# A table of Young's modulus, elastic constant C13, elastic constant C12 and mean nearest-neighbour distance for crystals that contain lead

Below are 12 crystals that contain lead with their Young's modulus, elastic constant C13, elastic constant C12 and mean nearest-neighbour distance, each calculated with SevenNet-l3i5+D3(BJ) using SevenNet.

| crystal | structure | Young's modulus (GPa) | C13 (GPa) | C12 (GPa) | mean nearest-neighbour distance (Å) |
|---|---|---|---|---|---|
| HfZn2PbO6 | R3 | 151 | 106.5 | 132.4 | 2.0349 |
| TiSnPb2O6 | P4mm | 148 | 77.5 | 81.9 | 2.0694 |
| ZrHfPb2O6 | R3m | 148 | 84.0 | 95.2 | 2.1255 |
| Si5PbN8 | R-3m | 398 | 110.0 | 154.2 | 1.8504 |
| Cs2PbI3Cl3 | R3m | 11 | 8.5 | 10.9 | 2.9994 |
| ZnPb2I6 | P3m1 | 10 | 8.6 | 21.3 | 3.1127 |
| Pb2I3Br | P3m1 | 14 | 8.4 | 10.7 | 3.1777 |
| MgSn2PbO4 | I4mm | 39 | 8.9 | 1.7 | 2.1020 |
| Ba2SnPbF8 | P4mm | 33 | 18.8 | 1.6 | 2.3693 |
| TiPbBr6 | P312 | 10 | 5.5 | 12.8 | 2.5926 |
| GePbBr6 | P312 | 8 | 4.3 | 12.4 | 2.5805 |
| ZrPbBr6 | P312 | 10 | 4.3 | 10.7 | 2.6982 |

On the whole, a higher Young's modulus goes with a smaller mean nearest-neighbour distance, but not in every case. The trend does not hold for Pb2I3Br and GePbBr6. With 14 GPa against 8 GPa, Pb2I3Br has the higher Young's modulus, and still its mean nearest-neighbour distance, at 3.1777 Å, is larger than that of GePbBr6, at 2.5805 Å. Of all the crystals listed, Pb2I3Br has the largest mean nearest-neighbour distance (3.1777 Å) and Si5PbN8 the smallest (1.8504 Å).